Results for crystals of space group P3m1: elastic constant C44 and minimum optical phonon frequency

This page collects calculated elastic constant C44 and minimum optical phonon frequency for 18 crystals of space group P3m1. The calculations used PET-OMat-S as implemented in UPET 0.3.1.

```json
[
  {"crystal": "Ge3Pb2C3", "C44 (GPa)": 10.07, "min. optical phonon at Γ (cm⁻¹)": 31},
  {"crystal": "Hg8SeS7", "C44 (GPa)": 14.39, "min. optical phonon at Γ (cm⁻¹)": 15},
  {"crystal": "Co7Au2Sn3", "C44 (GPa)": 24.97, "min. optical phonon at Γ (cm⁻¹)": 38},
  {"crystal": "Ge2SnPb3C2", "C44 (GPa)": 25.89, "min. optical phonon at Γ (cm⁻¹)": 32},
  {"crystal": "Ni4Cu5Sn3", "C44 (GPa)": 27.26, "min. optical phonon at Γ (cm⁻¹)": 44},
  {"crystal": "Si3Ge4Pb", "C44 (GPa)": 28.32, "min. optical phonon at Γ (cm⁻¹)": 33},
  {"crystal": "TiMoGe", "C44 (GPa)": 31.73, "min. optical phonon at Γ (cm⁻¹)": 131},
  {"crystal": "Al6SbP5", "C44 (GPa)": 35.09, "min. optical phonon at Γ (cm⁻¹)": 45},
  {"crystal": "AlGa5SbP5", "C44 (GPa)": 35.83, "min. optical phonon at Γ (cm⁻¹)": 39},
  {"crystal": "Si3Sn", "C44 (GPa)": 36.86, "min. optical phonon at Γ (cm⁻¹)": 74},
  {"crystal": "Ti3Pt3SiGe2", "C44 (GPa)": 52.63, "min. optical phonon at Γ (cm⁻¹)": 64},
  {"crystal": "V2GeSn", "C44 (GPa)": 57.85, "min. optical phonon at Γ (cm⁻¹)": 143},
  {"crystal": "HfMoC", "C44 (GPa)": 66.92, "min. optical phonon at Γ (cm⁻¹)": 135},
  {"crystal": "TaVC2", "C44 (GPa)": 72.35, "min. optical phonon at Γ (cm⁻¹)": 57},
  {"crystal": "CoNiRu2", "C44 (GPa)": 97.17, "min. optical phonon at Γ (cm⁻¹)": 122},
  {"crystal": "B3AsPN", "C44 (GPa)": 128.70, "min. optical phonon at Γ (cm⁻¹)": 163},
  {"crystal": "B3P2N", "C44 (GPa)": 153.52, "min. optical phonon at Γ (cm⁻¹)": 201},
  {"crystal": "HfTaNb4N6", "C44 (GPa)": 163.60, "min. optical phonon at Γ (cm⁻¹)": 75}
]
```

Of all entries, B3P2N reaches the highest minimum optical phonon frequency with 201 cm⁻¹, while Hg8SeS7 stays at 15 cm⁻¹, the lowest value listed. The elastic constant C44 and the minimum optical phonon frequency tend to rise together: where the elastic constant C44 is higher, the minimum optical phonon frequency is usually higher. TaVC2 goes against this tendency. Its elastic constant C44 is higher than that of TiMoGe (72.35 GPa against 31.73 GPa), yet its minimum optical phonon frequency is lower (57 cm⁻¹ against 131 cm⁻¹). Among the 3 crystals that contain nitrogen, the minimum optical phonon frequency averages 146 cm⁻¹. The other crystals average 67 cm⁻¹.